# Table of minimum direct gaps for crystals of two elements

Here are 11 crystals of two elements with their minimum direct gaps. The values come from PBEsol calculations run in Quantum ESPRESSO. The geometries used here were relaxed with PBE first. The mean atomic mass is simply taken from each formula and isn't part of the calculated results.

| crystal | structure | minimum direct gap (eV) | mean atomic mass (u) |
|---|---|---|---|
| CO2 | P4_12_12 | 6.6 | 15 |
| SiC | wurtzite | 3.8 | 20 |
| NaF | rock salt | 6.0 | 21 |
| CaF2 | fluorite | 7.2 | 26 |
| TiO2 | P4_2/mnm | 1.8 | 27 |
| GeO2 | P4_12_12 | 3.1 | 35 |
| Nb2O5 | I4/mmm | 1.0 | 38 |
| NaGe | I4_1/acd | 0.7 | 48 |
| WO3 | ReO3 type | 1.6 | 58 |
| Ta2O5 | I4/mmm | 1.6 | 63 |
| ZrSe2 | P4_2/nmc | 0.5 | 83 |

Crystals with a larger minimum direct gap mostly have a lower mean atomic mass, though not in every case. This does not hold for CaF2 and SiC, though: the minimum direct gap of CaF2 is larger (7.2 eV compared with 3.8 eV), yet its mean atomic mass is higher than that of SiC (26 u compared with 20 u). The largest minimum direct gap belongs to CaF2 (7.2 eV), the smallest to ZrSe2 (0.5 eV).